# Minimum direct gap, ionisation energy and electron affinity for a set of films that contain phosphorus

The table below lists the minimum direct gap, ionisation energy and electron affinity of 10 films that contain phosphorus. I calculate all values with r2SCAN+rVV10 in the unnamed plane-wave code.

| crystal | crystal structure | film | minimum direct gap (eV) | ionisation energy (eV) | electron affinity (eV) |
|---|---|---|---|---|---|
| YPO4(110) | I4_1/amd | 4.9 Å | 5.0 | 7.6 | 2.6 |
| Al3GaP2N2(11-20) | P3m1 | 3.5 Å | 3.1 | 6.1 | 3.0 |
| Li3PS4(100) | I-42m | 11.1 Å | 2.7 | 6.0 | 3.4 |
| AlP(10-10) | wurtzite | 10.0 Å | 2.3 | 5.9 | 3.8 |
| GaP(110) | zinc blende | 11.7 Å | 2.0 | 5.6 | 4.2 |
| LaZnPO(100) | P4/nmm | 12.0 Å | 1.4 | 4.0 | 2.6 |
| ZnSnAsP(010) | Cc | 8.1 Å | 1.2 | 5.2 | 4.5 |
| In6SbAs2P3(10-10) | P31m | 12.8 Å | 1.2 | 5.2 | 4.0 |
| SrCaCu2P2(11-20) | P-3m1 | 8.0 Å | 0.9 | 3.5 | 2.6 |
| BeCdSn2P4(100) | I-4 | 14.2 Å | 0.3 | 4.9 | 4.7 |

- Crystals with a higher ionisation energy mostly have a larger minimum direct gap as well, though not without exception.
- ZnSnAsP(010) and LaZnPO(100) go against this: ZnSnAsP(010) has the higher ionisation energy (5.2 eV against 4.0 eV), yet its minimum direct gap is smaller, 1.2 eV against 1.4 eV.
- The ionisation energy is highest for YPO4(110), at 7.6 eV, and lowest for SrCaCu2P2(11-20), at 3.5 eV.